I ran PBEsol calculations in GPAW for 9 films that contain silver, and the table collects the resulting minimum direct gap, ionisation energy and electron affinity. The atomic positions and cells had been relaxed with PBE before I ran these calculations.

| crystal | crystal structure | film | minimum direct gap (eV) | ionisation energy (eV) | electron affinity (eV) |
|---|---|---|---|---|---|
| AgIO4(110) | I-42m | 14.7 Å | 0.635 | 6.7 | 6.4 |
| LiAg3Cl4(100) | C2/m | 19.1 Å | 1.448 | 6.0 | 4.6 |
| AlAgSeS(010) | Cc | 12.5 Å | 1.735 | 5.8 | 4.2 |
| NaAgSe(110) | – | 10 Å, Ag at the surface | 0.520 | 5.6 | 5.1 |
| AgInTe2(110) | I-42d | 4.6 Å | 1.505 | 5.5 | 4.0 |
| CuAgBr2(11-20) | P3m1 | 8.3 Å | 1.245 | 5.3 | 4.1 |
| Tl2Ag2AsCl(100) | Pmn2_1 | 9.2 Å | 0.635 | 4.4 | 3.8 |
| BaAg2S2(11-20) | P-3m1 | 8.8 Å | 0.989 | 4.1 | 3.1 |
| SrAgSeF(100) | P4/nmm | 6.3 Å | 0.553 | 3.7 | 3.1 |

I see a general tendency for the ionisation energy to be higher when the electron affinity is larger. It is a tendency, not a law. The tendency does not hold for NaAgSe(110) compared with LiAg3Cl4(100). Although the electron affinity of NaAgSe(110) is larger (5.1 eV against 4.6 eV), its ionisation energy, 5.6 eV, is lower than the 6.0 eV of LiAg3Cl4(100). Of all the crystals in the table, AgIO4(110) has the highest ionisation energy, 6.7 eV. The lowest ionisation energy, 3.7 eV, belongs to SrAgSeF(100).